# Computed band gap and density for crystals that contain hydrogen

We used the unnamed code with HSE06+D3(BJ) to calculate the band gap and density of 13 crystals that contain hydrogen. The table shows the values. Mean atomic masses are taken from the formulas, not from the calculations.

| crystal | band gap (eV) | density (g/cm³) | mean atomic mass (u) |
|---|---|---|---|
| CuH12C4Br2N20 (P4nc) | 3.3 | 2.24 | 14 |
| H5C9Cl (P-1) | 1.8 | 1.58 | 10 |
| H3C8NOF2 (P2_1/c) | 1.7 | 1.77 | 11 |
| TeH2C6S2I2 (P-1) | 1.3 | 3.47 | 40 |
| H5C7 (P2_1) | 3.7 | 1.29 | 7 |
| HgH6C2 (P2_1/c) | 5.4 | 3.89 | 26 |
| PH2C8SF3 (P-1) | 2.1 | 1.94 | 15 |
| SnH9C3I (P2_1/m) | 5.0 | 2.59 | 21 |
| HC5SIO (P2_1/c) | 1.8 | 2.71 | 26 |
| PTeH2C8F3 (P-1) | 1.6 | 2.61 | 21 |
| H10C15O2 (P-1) | 2.5 | 1.46 | 8 |
| HgH4C3I2N (P-1) | 3.2 | 4.46 | 46 |
| CuH12C4I2N20 (P4nc) | 2.8 | 2.30 | 17 |

The largest band gap in the table is that of HgH6C2, 5.4 eV. The smallest is that of TeH2C6S2I2, 1.3 eV. In this set, the band gap does not follow the mean atomic mass in any clear way. Averaged over the 3 crystals that contain sulfur, the band gap is 1.7 eV. The other crystals average 3.1 eV.